## Calculated maximum atomic spin moment and maximum gap near the Fermi level, point defects in crystals that contain oxygen

For 10 point defects in crystals that contain oxygen I ran PBEsol calculations in Quantum ESPRESSO. The table gives the resulting maximum atomic spin moment and maximum gap near the Fermi level.

\begin{tabular}{lrrrr}
\hline
crystal & crystal structure & defect & max. spin moment of an atom (μB) & max. gap near the Fermi level (eV) \\
\hline
SiO2 & P3\_221 & B-doped, cell of 27 atoms & 0.2 & 5.5 \\
ZrO2 & P2\_1/c & Sr-doped, cell of 24 atoms & 0.4 & 3.5 \\
ScGa2InO6 & R3 & 8.33\% N & 0.6 & 1.6 \\
LaB2ClO4 & P-1 & N-doped, cell of 32 atoms & 0.4 & 3.4 \\
HfGeO4 & Pmn2\_1 & V-doped, cell of 24 atoms & 0.7 & 1.1 \\
LaYAl2O6 & R32 & Y vacancy, cell of 39 atoms & 0.2 & 4.6 \\
Li2ZrWO6 & R3 & Li-on-W antisite, cell of 40 atoms & 0.6 & 2.5 \\
YScNb2O8 & P2 & Nb interstitial, cell of 25 atoms & 0.2 & 1.9 \\
ScGaO3 & R3c & Sc vacancy, cell of 39 atoms & 0.4 & 3.5 \\
NaLiNb2O6 & R3 & 16.7\% N & 0.6 & 1.2 \\
\hline
\end{tabular}

The maximum gap near the Fermi level is largest for B-doped SiO2, with 5.5 eV, and smallest for V-doped HfGeO4, with 1.1 eV. A larger maximum gap near the Fermi level tends to go with a smaller maximum atomic spin moment, though not in every case. Compare Sr-doped ZrO2 and the Nb interstitial in YScNb2O8. The maximum gap near the Fermi level of Sr-doped ZrO2 is larger (3.5 eV against 1.9 eV), but its maximum atomic spin moment, 0.4 μB, is larger than that of the Nb interstitial in YScNb2O8, 0.2 μB.